Distance to the site's neighbours, change in volume per atom and density of states near the Fermi level of point defects in crystals that contain carbon

Listed here are 7 point defects in crystals that contain carbon together with their distance to the site's neighbours, change in volume per atom and density of states near the Fermi level. The values were computed with PBEsol in the unnamed code.

\begin{tabular}{lrrrrr}
\hline
crystal & crystal structure & defect & mean distance to neighbours (Å) & change in volume (\%) & DOS within 0.4 eV of the Fermi level (states/eV per atom) \\
\hline
Ti2CN & R-3m & S-doped, cell of 28 atoms & 2.3089 & 3.879 & 0.332 \\
NbSi5C6 & P3m1 & 16.7\% B & 2.0806 & 1.897 & 0.097 \\
ZrHf6C4N3 & R3m & 25\% B & 2.3607 & 1.459 & 0.248 \\
Si3C & R3m & 6.25\% B & 2.0131 & 0.768 & 0.206 \\
VC & rock salt & 6.25\% Ti & 2.0867 & 0.756 & 0.524 \\
TiMo2SiC4 & P3m1 & 8.33\% Ta & 2.0477 & 0.425 & 0.483 \\
Ti2SnC & P6\_3/mmc & V-doped, +1.6\% biaxial strain in the (0001) plane, cell of 32 atoms & 2.0766 & -0.424 & 0.534 \\
\hline
\end{tabular}

The change in volume per atom ranges from -0.424 % for V-doped Ti2SnC to 3.879 % for S-doped Ti2CN. As a tendency, the crystals whose change in volume per atom is larger show a lower density of states near the Fermi level. Compared with Si3C with 6.25% B, S-doped Ti2CN has a larger change in volume per atom, 3.879 % against 0.768 %. Its density of states near the Fermi level, however, is higher: 0.332 states/eV per atom against 0.206 states/eV per atom.